# Table of electron affinity, band gap and ionisation energy: films with (100) faces

This table collects 10 films with (100) faces. Their electron affinity, band gap and ionisation energy were calculated with GPAW 26.7.0 at the PBE0@PBE level. Structure relaxation was done in an earlier step, using PBE.

| crystal | crystal structure | film | electron affinity (eV) | band gap (eV) | ionisation energy (eV) |
|---|---|---|---|---|---|
| Na4ZrCO6(100) | C2 | 14.0 Å | 0.99 | 5.1 | 6.094 |
| BaBrCl(100) | P4/nmm | 12.3 Å | 1.84 | 6.7 | 8.558 |
| Si2CN4(100) | Aea2 | 13.8 Å | 1.97 | 5.9 | 7.845 |
| YTeF(100) | P4/nmm | 6.1 Å | 2.06 | 2.8 | 4.822 |
| HfO2(100) | Pca2_1 | 7.9 Å | 2.09 | 6.6 | 8.709 |
| ZrO2(100) | Pca2_1 | 8.0 Å | 2.40 | 6.3 | 8.748 |
| NaBiSeS(100) | Pmn2_1 | 4.2 Å | 2.47 | 2.7 | 5.210 |
| NbAlO4(100) | C2/m | 17.5 Å | 3.38 | 5.9 | 9.277 |
| Ge4Se5S3(100) | C2 | 5.1 Å | 3.80 | 3.0 | 6.787 |
| Al3Ga2As2P3(100) | Imm2 | 5.9 Å | 4.53 | 1.7 | 6.237 |

Crystals with a higher ionisation energy tend to have a larger band gap as well, though not in every case. An example that goes the other way: the ionisation energy of NbAlO4(100) (9.277 eV) is higher than that of BaBrCl(100) (8.558 eV), and still NbAlO4(100) has a smaller band gap, 5.9 eV compared with 6.7 eV. Grouping the rows helps here: the crystals that contain oxygen, 4 in all, have a mean band gap of 6.0 eV, and the others have a mean of 3.8 eV.